**Crystals that contain oxygen: birefringence, Debye temperature, electronic permittivity and c-axis phonon-limited electron mobility at 300 K**

For 7 crystals that contain oxygen, the birefringence, Debye temperature, electronic permittivity and c-axis phonon-limited electron mobility at 300 K were calculated with PBEsol using Quantum ESPRESSO, and the results are collected below. The mobility also draws on other calculations: HSE06 bands from VASP, and GGA electron–phonon couplings from Quantum ESPRESSO.

| crystal | structure | birefringence, extraordinary less ordinary index | elastic Debye temperature (K) | electronic relative permittivity | c-axis phonon-limited electron mobility at 300 K (cm²/(V s)) |
|---|---|---|---|---|---|
| Mg2ZnO3 | I4/mmm | −0.03 | 733.70 | 3.897 | 259 |
| MgZnO2 | R-3m | −0.02 | 625.79 | 4.079 | 254 |
| BeO | P4_2/mnm | −0.01 | 1137.90 | 3.035 | 511 |
| GeO2 | I4_1/amd | 0.01 | 612.01 | 4.058 | 387 |
| MgO | wurtzite | 0.03 | 558.16 | 3.058 | 62 |
| SiO2 | rutile | 0.05 | 1165.69 | 3.479 | 440 |
| GeO2 | rutile | 0.07 | 723.67 | 4.420 | 496 |

In general, where the Debye temperature is higher, the c-axis phonon-limited electron mobility at 300 K is higher too, with some exceptions. It does not hold for Mg2ZnO3 and GeO2 (I4_1/amd). Here the crystal with the higher Debye temperature, Mg2ZnO3 (733.70 K against 612.01 K), is also the one whose c-axis phonon-limited electron mobility at 300 K is lower (259 cm²/(V s) against 387 cm²/(V s)).

Of all the crystals listed, BeO comes out with the highest c-axis phonon-limited electron mobility at 300 K (511 cm²/(V s)), while MgO has the lowest (62 cm²/(V s)). With a Debye temperature of 733.70 K, Mg2ZnO3 is very close to GeO2 (rutile) at 723.67 K. In c-axis phonon-limited electron mobility at 300 K, however, the two are well apart, at 259 cm²/(V s) and 496 cm²/(V s). For the 3 crystals that contain magnesium, the mean c-axis phonon-limited electron mobility at 300 K is 192 cm²/(V s), while the other crystals average 458 cm²/(V s).